The band gap and electron affinity of films that contain boron

The table below lists the band gap and electron affinity of 8 films that contain boron. All values were calculated with r2SCAN+rVV10 in VASP 6.6.1. The crystal structures used here were relaxed beforehand with r2SCAN.

| crystal | crystal structure | film | band gap (eV) | electron affinity (eV) |
|---|---|---|---|---|
| AlBN2(11-20) | P3m1 | 8.6 Å | 3.153 | 2.2 |
| BN(110) | zinc blende | 7.6 Å | 3.035 | 3.8 |
| GaBN2(11-20) | P3m1 | 7.2 Å | 2.374 | 3.1 |
| TlBS3(010) | P2_1/c | 11.8 Å | 2.228 | 2.7 |
| BP(110) | zinc blende | 19.2 Å | 0.601 | 5.1 |
| AlBSbN(11-20) | P3m1 | 6.8 Å | 0.592 | 4.0 |
| AlBSb2(11-20) | R3m | 8.0 Å | 0.575 | 4.4 |
| InBP2(11-20) | R3m | 5.4 Å | 0.230 | 4.1 |

Looking at the band gap column, AlBN2(11-20) comes out on top with 3.153 eV and InBP2(11-20) at the bottom with 0.230 eV. Across most of the table, the crystals with a larger band gap are the ones with a smaller electron affinity. This does not hold for BN(110) and TlBS3(010). Although BN(110) has the larger band gap of the two (3.035 eV against 2.228 eV), its electron affinity is larger, at 3.8 eV against 2.7 eV. A further exception concerns BP(110) and InBP2(11-20). BP(110) has the larger band gap of the two (0.601 eV against 0.230 eV), yet its electron affinity of 5.1 eV is larger than the 4.1 eV of InBP2(11-20). The 4 crystals that contain nitrogen have a mean band gap of 2.288 eV, against 0.909 eV for the rest.